Below are the lattice parameter a, minimum optical phonon frequency and effective hole mass of 8 crystals of space group P3m1. All values come from r2SCAN+D3(BJ) calculations run in the unnamed plane-wave code.

| crystal | a (Å) | min. optical phonon at Γ (cm⁻¹) | hole mass (mₑ) |
|---|---|---|---|
| In4Te2SeS | 4.14 | 17 | 0.2 |
| Ga3InTe4 | 4.13 | 17 | 0.2 |
| Ga3InSe4 | 3.82 | 18 | 0.3 |
| YScAlN3 | 3.18 | 149 | 0.4 |
| GeC | 3.22 | 59 | 0.4 |
| Ga3InS4 | 3.65 | 22 | 0.5 |
| InAlN2 | 3.30 | 150 | 0.5 |
| YScGaN3 | 3.23 | 95 | 0.7 |

We can follow one group of the periodic table in the series Ga3InS4 22 cm⁻¹, Ga3InSe4 18 cm⁻¹, Ga3InTe4 17 cm⁻¹. With each step down, the minimum optical phonon frequency drops. The lattice parameter a and the minimum optical phonon frequency mostly move in opposite directions here. A crystal with a larger lattice parameter a usually has a lower minimum optical phonon frequency. For InAlN2 against GeC it works the other way: the larger lattice parameter a belongs to InAlN2 (3.30 Å against 3.22 Å), but the minimum optical phonon frequency of InAlN2 is higher (150 cm⁻¹ against 59 cm⁻¹).